This entry recorded the distance to the site's neighbours and maximum gap near the Fermi level of 11 zinc-doped crystals that contain oxygen. All values were calculated at the PBEsol level with VASP.

```
crystal     crystal structure                                                                defect  mean distance to neighbours (Å)  max. gap near the Fermi level (eV)
Ba2AlSbO6               Fm-3m                                            Zn-doped, cell of 40 atoms                             2.06                                 1.6
Li2Ta2PbO7             I4/mmm                                            Zn-doped, cell of 24 atoms                             2.01                                 2.5
LiAlO2                 Pna2_1                                            Zn-doped, cell of 32 atoms                             2.08                                 4.1
NaScO2                   R-3m  Zn-doped, +4.5% biaxial strain in the (0001) plane, cell of 28 atoms                             2.51                                 2.4
MgSiO3                   C2/c                                            Zn-doped, cell of 40 atoms                             2.11                                 4.4
AlBO3                    R-3c                                            Zn-doped, cell of 40 atoms                             1.78                                 5.2
Ag2CO3                 P2_1/m                                            Zn-doped, cell of 36 atoms                             2.04                                 0.3
Ba2CuClO2                R-3m                                            Zn-doped, cell of 24 atoms                             1.82                                 1.8
CuRhO2                   R-3m                                            Zn-doped, cell of 28 atoms                             1.92                                 0.6
ScInCu2O4                P2/m                                            Zn-doped, cell of 32 atoms                             1.93                                 1.1
Y3AlO6                     R3                                            Zn-doped, cell of 40 atoms                             2.09                                 4.2
```

Between the distance to the site's neighbours and the maximum gap near the Fermi level, the table revealed no consistent tendency. With a distance to the site's neighbours of 2.06 Å, Zn-doped Ba2AlSbO6 was close to Zn-doped LiAlO2 (2.08 Å), but its maximum gap near the Fermi level of 1.6 eV differed clearly from the 4.1 eV of Zn-doped LiAlO2.